## Crystals that contain oxygen compared by maximum atomic spin moment and volume per atom

For a first look at crystals that contain oxygen, the table shows the maximum atomic spin moment and volume per atom of 8 of them, as calculated with PBE+U in VASP.

| crystal | structure | max. spin moment of an atom (μB) | volume per atom (Å³) |
|---|---|---|---|
| Rb3VMn2O6 | P-1 | 3.83 | 18.2 |
| Rb3LiMnO4 | C2/c | 3.77 | 18.9 |
| Sr3MnGaO6 | C2/c | 3.87 | 13.9 |
| Mn3CrCu4O8 | R-3m | 4.18 | 12.0 |
| Zn2FeO3F | R-3c | 4.17 | 19.4 |
| V2CrTlO8 | P2_1/m | 1.20 | 15.1 |
| KLaMnO3 | C2/m | 4.47 | 16.8 |
| Li2VAgO3 | P4_2/mnm | 1.45 | 11.6 |

The volume per atom runs from 11.6 Å³ for Li2VAgO3 up to 19.4 Å³ for Zn2FeO3F. For this set of crystals, there is no clear link between the maximum atomic spin moment and the volume per atom. Mn3CrCu4O8 and Zn2FeO3F are close in maximum atomic spin moment, 4.18 μB against 4.17 μB, yet they differ clearly in volume per atom, 12.0 Å³ against 19.4 Å³.

A word of caution: whether all of these crystals can be made is not something these calculations can show. Some of them are only on paper.